**Results for films with (11-20) faces that contain nitrogen: mean nearest-neighbour distance and surface energy**

Calculated values of mean nearest-neighbour distance and surface energy are given below for 10 films with (11-20) faces that contain nitrogen. All calculations were performed with MACE-MPA-0 in MACE 0.3.16.

```
crystal           crystal structure    film  mean nearest-neighbour distance (Å)  surface energy (J/m²)
ZrTiN2(11-20)                  R-3m   4.7 Å                               2.1099                   2.59
InBPN(11-20)                   P3m1   6.8 Å                               1.7543                   0.52
TaNbCN(11-20)                  P3m1   7.5 Å                               2.1431                   2.39
ScGaN2(11-20)                  R-3m   9.3 Å                               2.0559                   1.84
HfNbCN(11-20)                 P-6m2   3.7 Å                               2.0859                   1.85
Nb3VN4(11-20)                 P-6m2   4.4 Å                               2.0489                   2.20
TaN(11-20)                  WC type  10.2 Å                               2.1468                   2.66
Zr3NbC2N2(11-20)               R-3m   6.4 Å                               2.1510                   2.62
AlGaAsN(11-20)                  R3m   5.4 Å                               2.0223                   0.50
AlInSbN(11-20)                 P3m1   3.9 Å                               2.0828                   0.26
```

Where the mean nearest-neighbour distance is larger, the surface energy is usually higher too. One exception is given by AlInSbN(11-20) and InBPN(11-20), with values of mean nearest-neighbour distance of 2.0828 Å and 1.7543 Å and values of surface energy of 0.26 J/m² and 0.52 J/m². Here the crystal with the larger mean nearest-neighbour distance, AlInSbN(11-20), has the lower surface energy.